GPAW calculations at the TASK level supplied the minimum direct gaps of the 15 crystals that contain zirconium collected here. The structures themselves come from an earlier relaxation with r2SCAN. The mean atomic mass column is read off the formula, not computed in the runs.

| crystal | structure | minimum direct gap (eV) | mean atomic mass (u) |
|---|---|---|---|
| Zr2SiGeO8 | I-4m2 | 6.1 | 34.3 |
| Zr2SiGeO8 | I-4 | 5.5 | 34.3 |
| SrZrO3 | cubic perovskite | 4.9 | 45.4 |
| ZrHf2TiO8 | I-42m | 4.4 | 52.0 |
| ZrTiPb2O6 | I4mm | 3.5 | 64.9 |
| Ba3ZrTi2O9 | P4/mmm | 2.7 | 49.5 |
| ZrSe2 | I-42d | 2.7 | 83.1 |
| ZrSO | half-Heusler | 2.5 | 46.4 |
| ZrSeO | half-Heusler | 2.2 | 62.1 |
| BaZrS3 | cubic perovskite | 1.7 | 64.9 |
| ZrTeO | half-Heusler | 1.6 | 78.3 |
| ZrTeO | P4/nmm | 1.6 | 78.3 |
| Zr3HfSe8 | P-43m | 1.4 | 90.3 |
| ZrSeO | P4/nmm | 1.4 | 62.1 |
| BaZrSe3 | cubic perovskite | 1.3 | 93.1 |

No other crystal in the table reaches the minimum direct gap of Zr2SiGeO8 (I-4m2), 6.1 eV, and none falls below that of BaZrSe3, 1.3 eV. Sorting the table by minimum direct gap reveals a broad trend: crystals with a larger minimum direct gap mostly have a lower mean atomic mass. One pair that goes against it is ZrSe2 and ZrSeO (P4/nmm). Although ZrSe2 has the larger minimum direct gap, 2.7 eV compared with 1.4 eV, its mean atomic mass of 83.1 u is higher than the 62.1 u of ZrSeO (P4/nmm).